Young's modulus, Poisson's ratio and Debye temperature of crystals that contain carbon

The table lists the Young's modulus, Poisson's ratio and Debye temperature of 14 crystals that contain carbon, calculated with MACE-MPA-0 in MACE.

```
crystal,Young's modulus (GPa),Poisson's ratio,elastic Debye temperature (K)
Si3CO8 (C2),98,0.009,612.6
Hf2Ti3NbC6 (C2/m),458,0.208,706.5
Zr3CN2 (I4/mmm),409,0.230,695.1
TiTaNb2C4 (P4/mmm),505,0.242,717.0
Ta2NbC3 (Immm),521,0.264,610.6
Si5Ge4C (Imm2),90,0.287,374.9
Ti2AsC (R-3m),208,0.291,526.8
TiNb2CN2 (P-3m1),355,0.301,661.3
NbWSiC (P4/mmm),211,0.306,402.4
MoC (WC type),387,0.324,628.4
AlNi3C (Pm-3m),180,0.338,481.1
TaNb2VC2 (Cm),213,0.345,414.3
Ge5Sn3C2 (Imm2),57,0.368,229.1
GePb3C2 (Cm),44,0.368,160.8
```

Similar Poisson's ratio, different Debye temperature: TiNb2CN2 has 0.301 and 661.3 K, NbWSiC has 0.306 and 402.4 K. The Debye temperature tends to be lower where the Poisson's ratio is higher. This does not hold for MoC and Si5Ge4C. The Poisson's ratio of MoC, 0.324, exceeds the 0.287 of Si5Ge4C, but the Debye temperature of MoC is higher: 628.4 K against 374.9 K. A further counterexample is TiTaNb2C4 compared with Si3CO8. Its Poisson's ratio is higher (0.242 against 0.009), and its Debye temperature is nevertheless higher (717.0 K against 612.6 K). The 3 crystals that contain silicon have a mean Poisson's ratio of 0.201, the others one of 0.298.

Whether each of these crystals can actually be made is not established by the calculations, and some are known only on paper.